The table below lists the minimum direct gaps of 14 crystals of three elements, as calculated with HSE06 in VASP. The geometries were taken from an earlier relaxation carried out with r2SCAN+rVV10. No calculation is needed for the mean atomic mass, which is determined by the formula of each crystal.

```
crystal	minimum direct gap (eV)	mean atomic mass (u)
PbBi2Te4 (R-3m)	0.973	162.22
B3SbN2 (R32)	1.732	30.37
Pb2TeSe (P2_1/m)	0.998	155.24
TiGeO3 (R-3)	2.341	33.70
Sc2Ge2Se5 (P-3m1)	1.168	70.00
GeBi4Te7 (P-3m1)	0.911	150.15
Pb3Te2Se (P-3m1)	1.043	159.30
Ge2TeSe (P2_1/m)	0.995	87.96
PdGeTe3 (C2/m)	0.682	112.37
Ge2SeS (Pmn2_1)	1.704	64.07
Sn8TeSe7 (Cm)	1.349	101.88
HfSnO3 (R-3)	4.096	69.04
GeSb4Te7 (P-3m1)	0.501	121.07
SnPbF4 (P4/nmm)	4.415	66.98
```

- The largest minimum direct gap in the table is found for SnPbF4, at 4.415 eV, and the smallest minimum direct gap for GeSb4Te7, at 0.501 eV.
- Crystals with a larger minimum direct gap are generally found to have a lower mean atomic mass, although the trend is not followed in every case.
- If Pb3Te2Se is compared with PdGeTe3, the tendency is seen to be reversed. The minimum direct gap of Pb3Te2Se (1.043 eV) is larger than that of PdGeTe3 (0.682 eV), whereas its mean atomic mass (159.30 u) is higher than that of PdGeTe3 (112.37 u).